Refractive index and density of crystals that contain strontium

The table lists the refractive index and density of 11 crystals that contain strontium. All values were calculated with r2SCAN in the unnamed code.

```
crystal,long-wavelength refractive index,density (g/cm³)
SrTiO3 (P4mm),2.37,5.10
SrZn2O3 (Immm),2.04,5.99
Ba2SrO3 (Cmcm),2.01,5.88
Sr2TaAlO6 (Fm-3m),2.00,6.74
Sr2HfSiO6 (Fm-3m),1.98,6.85
Ba2Sr2CaO5 (Cm),1.93,5.21
SrO (NiAs type),1.90,5.09
Sr2SiO4 (I4/mmm),1.88,5.28
SrCaO2 (P4/mmm),1.88,4.25
Sr4CaO5 (I4/m),1.88,4.73
SrGa2Ge2O8 (P-3),1.68,4.21
```

Where the density is higher, the refractive index is usually higher too. Sr2HfSiO6 and SrTiO3 go against this tendency. The density of Sr2HfSiO6 is higher (6.85 g/cm³ against 5.10 g/cm³), yet its refractive index is lower (1.98 against 2.37).

Sr2SiO4 and SrO are also an exception. Sr2SiO4 has the higher density (5.28 g/cm³ against 5.09 g/cm³), yet its refractive index is lower (1.88 against 1.90). The density is highest for Sr2HfSiO6 and lowest for SrGa2Ge2O8. The mean density is 4.73 g/cm³ over the 3 crystals that contain calcium and 5.64 g/cm³ over the remaining ones.